**Volume per atom and density of crystals that contain silicon**

We calculated the volume per atom and density for 8 crystals that contain silicon, using MEAM in LAMMPS 22 Jul 2025, and collected the results in the table that follows.

| crystal | volume per atom (Å³) | density (g/cm³) |
|---|---|---|
| Si11C (Cm) | 18.370 | 2.418 |
| Si7C (P-4m2) | 17.555 | 2.466 |
| Si7C (P3m1) | 17.470 | 2.479 |
| Si5C (P3m1) | 16.869 | 2.501 |
| Si3C (P3m1) | 15.102 | 2.646 |
| Si2C (P3m1) | 12.697 | 2.972 |
| Si7C5 (P3m1) | 11.742 | 3.025 |
| Si2C3 (I-4m2) | 9.068 | 3.377 |

Si11C comes out with the largest volume per atom in the table, 18.370 Å³, while Si2C3 has the smallest, 9.068 Å³. The ranking by volume per atom turns into the ranking by density once you read it backwards, for the whole table.